Each row gives effective electron mass and minimum direct gap for one of 11 crystals that contain zinc. The numbers were calculated with r2SCAN, using the unnamed code. We did not relax the structures again here. They had already been relaxed with PBEsol.

| crystal | structure | electron mass (mₑ) | minimum direct gap (eV) |
|---|---|---|---|
| Zn4CdS5 | R3m | 0.196 | 2.2 |
| Sr2ZnH6 | I4/mmm | 0.434 | 3.1 |
| ZnSiO3 | Cm | 0.337 | 1.7 |
| Mg3Zn2O5 | R-3m | 0.356 | 3.1 |
| ThZnSe3 | Cmcm | 0.291 | 1.2 |
| InGaZnO4 | R3m | 0.223 | 1.7 |
| ScZnAlO4 | R3m | 0.429 | 3.8 |
| Mg5ZnO6 | Cm | 0.351 | 3.6 |
| ZnPb6Se7 | R-3m | 0.226 | 0.5 |
| MgZn4O5 | R3m | 0.226 | 1.5 |
| ZnCd2HgSe4 | Cm | 0.078 | 0.3 |

Sr2ZnH6 has the largest effective electron mass here (0.434 mₑ). ZnCd2HgSe4 has the smallest (0.078 mₑ). A larger effective electron mass mostly goes with a larger minimum direct gap here. ThZnSe3 breaks the pattern when set beside Zn4CdS5. Its effective electron mass is larger (0.291 mₑ against 0.196 mₑ). Its minimum direct gap, however, is smaller (1.2 eV against 2.2 eV). The mean effective electron mass is 0.198 mₑ for the 3 crystals that contain selenium. It is 0.319 mₑ for all other entries.